# Table of effective electron mass, effective hole mass and band gap for crystals of four elements

This table gives effective electron mass, effective hole mass and band gap for 8 crystals of four elements. The values are not measured. They were calculated with mBJ, using VASP 6.6.1. The crystal structures were relaxed beforehand with a different method, LDA. Unlike the other columns, the mean atomic mass is fixed by the formula and needs no calculation.

| crystal | structure | electron mass (mₑ) | hole mass (mₑ) | band gap (eV) | mean atomic mass (u) |
|---|---|---|---|---|---|
| ZrTiGe2O6 | I4mm | 0.444 | 0.7 | 2.304 | 38.0 |
| ScAlInN3 | P3m1 | 0.692 | 0.8 | 2.651 | 38.1 |
| Li2HfMoO6 | R-3 | 0.925 | 2.4 | 2.987 | 38.4 |
| MgZn2CdO4 | P-4m2 | 0.396 | 1.2 | 2.379 | 41.4 |
| TaAlGe2O6 | Fm-3m | 0.333 | 0.5 | 2.897 | 44.9 |
| Hf2SiGeO8 | C2/m | 0.497 | 2.0 | 3.552 | 48.8 |
| SrCaHf2O6 | I-42m | 0.948 | 1.2 | 5.852 | 58.1 |
| SrCaPb2O6 | I-42m | 0.254 | 0.7 | 0.845 | 63.8 |

In general, the effective electron mass is larger where the band gap is larger, although there are exceptions. TaAlGe2O6 and ZrTiGe2O6 do not follow this tendency. TaAlGe2O6 has the larger band gap (2.897 eV against 2.304 eV), but its effective electron mass is smaller (0.333 mₑ against 0.444 mₑ). The largest band gap in the table belongs to SrCaHf2O6 (5.852 eV), and the smallest to SrCaPb2O6 (0.845 eV).